### Density, formation energy and mean nearest-neighbour distance of crystals that contain nitrogen

The table lists density, formation energy and mean nearest-neighbour distance for 19 crystals that contain nitrogen, calculated with PBEsol in VASP 6.6.1. The mean atomic mass in the table comes from the formula of each crystal rather than from the calculations.

| crystal | density (g/cm³) | formation energy (eV/atom) | mean nearest-neighbour distance (Å) | mean atomic mass (u) |
|---|---|---|---|---|
| ZrMoN2 (Pmm2) | 8.22 | -1.190 | 2.1972 | 54 |
| LiPbN (P4_2/mmc) | 7.62 | 0.161 | 2.1278 | 76 |
| Hf3Ta5N8 (Amm2) | 14.99 | -1.508 | 2.2028 | 97 |
| ScAlGaInN4 (Imma) | 6.26 | -0.797 | 2.1256 | 39 |
| ScAl2GaN4 (P-42m) | 4.02 | -1.260 | 1.9377 | 28 |
| Mn3NiN (Pm-3m) | 7.61 | -0.199 | 2.0183 | 48 |
| Zr2TiN3 (Immm) | 6.82 | -1.912 | 2.1978 | 45 |
| BaCa2BiN (P4/mmm) | 5.46 | -0.921 | 2.7341 | 88 |
| ZrCu2N2 (P-3m1) | 7.60 | -0.532 | 2.1146 | 49 |
| Zr2TiN3 (P2_1/m) | 6.84 | -1.920 | 2.1830 | 45 |
| AlGa2InPN3 (Cm) | 5.21 | -0.397 | 2.0200 | 44 |
| ScAlGaInN4 (P2/m) | 6.24 | -0.787 | 2.1340 | 39 |
| ZrTiV2N4 (Pmm2) | 6.43 | -1.509 | 2.0655 | 37 |
| Al2In4Sb4PN (P-4m2) | 5.28 | 0.040 | 2.5428 | 87 |
| YGaN2 (P4/mmm) | 6.23 | -0.787 | 2.3049 | 47 |
| TaVN2 (Pmm2) | 11.25 | -1.323 | 2.1240 | 65 |
| Zr4AlN3 (P6_3/mmc) | 6.46 | -1.611 | 2.3460 | 54 |
| Ti3MoN4 (Cmmm) | 6.51 | -1.573 | 2.0936 | 37 |
| YAl7N8 (Cmmm) | 4.43 | -1.332 | 2.0089 | 24 |

In most pairs of crystals, the one with the higher mean atomic mass also has the larger mean nearest-neighbour distance. A departure from this pattern is seen for LiPbN and YGaN2. Their mean atomic masses are 76 u and 47 u, so LiPbN has the higher mean atomic mass, but the mean nearest-neighbour distances are 2.1278 Å and 2.3049 Å, so the mean nearest-neighbour distance of LiPbN is smaller. The largest mean nearest-neighbour distance in the table belongs to BaCa2BiN (2.7341 Å), the smallest to ScAl2GaN4 (1.9377 Å).